For 8 crystals that contain copper, the table gives the formation energy and net spin moment per atom as calculated with PBE+U in VASP 6.6.1. The calculations do not establish that each crystal can be made, and a few of them exist only on paper.

```
crystal      structure  formation energy (eV/atom)  net moment per atom (μB)
Cr3CuAgO7         Fmmm                      -1.625                     0.500
V6Fe4Cu2O17         Cm                      -1.926                     0.759
NbNiCuO4        P4_122                      -1.892                     0.286
CoCuAsO4          Cmcm                      -1.333                     0.000
LiMnCuF4          Imma                      -2.475                     0.714
Co3Cu4SbO8        R-3m                      -1.226                     0.167
GdGa8Cu4          Fmmm                      -0.211                     0.000
MnCu2O2F           P-1                      -1.345                     0.667
```

GdGa8Cu4 shows the highest formation energy in the table, at -0.211 eV/atom, while LiMnCuF4 has the lowest, at -2.475 eV/atom. Most crystals that have a higher formation energy show a smaller net spin moment per atom. The tendency does not hold for MnCu2O2F and NbNiCuO4. With -1.345 eV/atom against -1.892 eV/atom, MnCu2O2F has the higher formation energy, yet its net spin moment per atom (0.667 μB) is larger than that of NbNiCuO4 (0.286 μB). The formation energy of V6Fe4Cu2O17 (-1.926 eV/atom) is close to that of NbNiCuO4 (-1.892 eV/atom), while their net spin moments per atom differ clearly: 0.759 μB against 0.286 μB.